# Calculated mean nearest-neighbour distance, minimum optical phonon frequency, maximum zone-centre phonon frequency without LO shift and formation energy for crystals that contain iridium

Using the unnamed code, the mean nearest-neighbour distance, minimum optical phonon frequency, maximum zone-centre phonon frequency without LO shift and formation energy of the 8 crystals that contain iridium collected in this table were computed with LDA.

```
crystal                mean nearest-neighbour distance (Å)  min. optical phonon at Γ (cm⁻¹)  max. phonon at Γ, no LO shift (cm⁻¹)  formation energy (eV/atom)
TiIrO4 (Cmmm)                                         1.95                              -79                                 791.6                     -2.2193
Mn6NiIrN2 (P4/mmm)                                    1.97                              -93                                 781.5                     -0.3363
NiIrSi (half-Heusler)                                 2.36                              200                                 270.5                     -0.0196
Al2CuIr (Cmmm)                                        2.51                               44                                 415.6                     -0.4376
YIr2Si2 (I4/mmm)                                      2.51                              111                                 506.1                     -1.1379
Ti2CuIr (P2_1/m)                                      2.52                               74                                 292.6                     -0.3686
MnAlNiIr (Pmmm)                                       2.53                              153                                 362.9                     -0.3578
Nb2PtIrMo4 (Pm)                                       2.54                               72                                 308.3                     -0.2255
```

- With -0.0196 eV/atom, NiIrSi shows the highest formation energy in the table, while the lowest formation energy, -2.2193 eV/atom, belongs to TiIrO4.
- In most cases, a higher maximum zone-centre phonon frequency without LO shift goes together with a lower formation energy.
- This does not hold for Mn6NiIrN2 compared with Al2CuIr. With a higher maximum zone-centre phonon frequency without LO shift, 781.5 cm⁻¹ versus 415.6 cm⁻¹, Mn6NiIrN2 nonetheless has a higher formation energy, -0.3363 eV/atom versus -0.4376 eV/atom.
- Averaged over the 3 entries that contain nickel, the formation energy is -0.2379 eV/atom, whereas the remaining crystals average -0.8778 eV/atom.

By convention, the phonon frequencies below report imaginary modes as negative numbers, and these mark the structure as unstable in this form.